The table lists the distance to the site's neighbours and density of states near the Fermi level of 11 point defects in crystals that contain nitrogen, which I calculated with r2SCAN in VASP.

| crystal | crystal structure | defect | mean distance to neighbours (Å) | DOS within 0.4 eV of the Fermi level (states/eV per atom) |
|---|---|---|---|---|
| TaNbCN | P3m1 | 11.1% F | 2.349 | 0.440 |
| Hf4C3N | Pm-3m | 25% Y | 2.348 | 0.121 |
| Ti2CrN3 | P-3m1 | 25% W | 2.177 | 0.371 |
| TaNb2N3 | Cmcm | H-doped, cell of 24 atoms | 2.205 | 0.311 |
| YSc6N7 | R-3m | 4.76% O | 2.316 | 0.071 |
| Zr2HfCN2 | P3m1 | 25% S | 2.668 | 0.331 |
| TaMoN2 | Pmm2 | 12.5% O | 2.276 | 0.395 |
| NbN | WC type | 5.56% Zn | 2.307 | 0.216 |
| ZrN | NiAs type | 25% Hf | 2.266 | 0.271 |
| ScTaN2 | P6_3/mmc | O-doped, cell of 32 atoms | 2.250 | 0.219 |
| Zr3CN2 | P-6m2 | 16.7% Mo | 2.215 | 0.337 |

At the top of the range in distance to the site's neighbours is Zr2HfCN2 with 25% S with 2.668 Å, at the bottom Ti2CrN3 with 25% W with 2.177 Å. Knowing the distance to the site's neighbours of a crystal here says little about its density of states near the Fermi level.